Mean nearest-neighbour distance and surface energy for films that contain tellurium

This table holds calculated mean nearest-neighbour distance and surface energy for 9 films that contain tellurium. The method was PET-MAD-S 1.6, and the program was UPET.

```
crystal,crystal structure,film,mean nearest-neighbour distance (Å),surface energy (J/m²)
PdTe2(10-10),CdI2 type,7.1 Å,2.670,0.24
GeSb2Te4(10-11),R-3m,7.5 Å,2.821,0.21
BeTe(11-20),wurtzite,16.0 Å,2.419,0.41
La2BiTe(110),I4_1/amd,9.2 Å,3.194,0.89
Sn2Te5(010),C2/m,6.4 Å,2.874,0.30
HfGeTe4(110),Cmc2_1,11.5 Å,2.727,0.63
PdTe(10-10),NiAs type,7.2 Å,2.738,0.39
Hg2TeSe(11-20),P3m1,11.2 Å,2.688,0.15
PbTe(001),rock salt,16.4 Å,3.149,0.24
```

The surface energy spans from 0.15 J/m² for Hg2TeSe(11-20) to 0.89 J/m² for La2BiTe(110). No clear trend links the mean nearest-neighbour distance to the surface energy here.